We report the work function and density of states near the Fermi level of 7 films that contain oxygen, calculated at the LDA level with Quantum ESPRESSO 7.5. Before the calculations, the structures were relaxed using PBEsol.

```
crystal         crystal structure                     film  work function (eV)  DOS within 0.2 eV of the Fermi level (states/eV per atom)
RuPbO4(100)               P-42_1m                    7.1 Å               5.612                                                       0.41
Ir2Ru3O10(001)                  –   8 Å, Ir at the surface               5.161                                                       0.88
RuO2(001)                       –   8 Å, Ru at the surface               4.686                                                       0.50
OsO2(001)                  rutile                    6.4 Å               4.472                                                       0.50
TiNbO4(100)                 I-4m2                    7.8 Å               4.151                                                       0.19
SrVPbO4(001)                    –  13 Å, Pb at the surface               3.058                                                       0.40
Sr2VO4(001)                     –  13 Å, Sr at the surface               2.126                                                       0.37
```

In this set, the work function spans 2.126 eV (Sr2VO4(001)) to 5.612 eV (RuPbO4(100)). The density of states near the Fermi level and the work function broadly rise together: where the density of states near the Fermi level is higher, the work function is mostly larger. For RuO2(001) and RuPbO4(100) the pattern is reversed: RuO2(001) leads in density of states near the Fermi level (0.50 states/eV per atom against 0.41 states/eV per atom), yet its work function is smaller (4.686 eV against 5.612 eV). The 3 crystals that contain ruthenium have a mean work function of 5.153 eV, compared with 3.452 eV for the rest.